For 8 crystals that contain lanthanum, we collect here the formation energy, band gap and mean nearest-neighbour distance as obtained from SCAN+rVV10 calculations carried out in VASP.

| crystal | formation energy (eV/atom) | band gap (eV) | mean nearest-neighbour distance (Å) |
|---|---|---|---|
| LaAlO3 (R-3c) | -3.79 | 4.43 | 2.02 |
| LaVO4 (I4_1/amd) | -3.39 | 3.40 | 1.84 |
| LaYGa2O6 (R32) | -3.06 | 4.55 | 2.04 |
| La2AlInO6 (R-3) | -3.30 | 4.94 | 2.03 |
| LaTaSn2O6 (Fm-3m) | -2.25 | 1.50 | 2.22 |
| LaN (P6_3/mmc) | -1.60 | 0.57 | 2.47 |
| LaInO3 (R-3c) | -2.87 | 3.60 | 2.18 |
| LaGaO3 (R-3c) | -3.09 | 4.37 | 2.06 |

In terms of formation energy, the table spans from LaAlO3, at -3.79 eV/atom, up to LaN, at -1.60 eV/atom. Crystals with a larger mean nearest-neighbour distance tend to have a higher formation energy as well. Among the departures from this tendency is LaAlO3. Its mean nearest-neighbour distance of 2.02 Å exceeds the 1.84 Å of LaVO4, whereas its formation energy (-3.79 eV/atom) is lower than the -3.39 eV/atom found for LaVO4.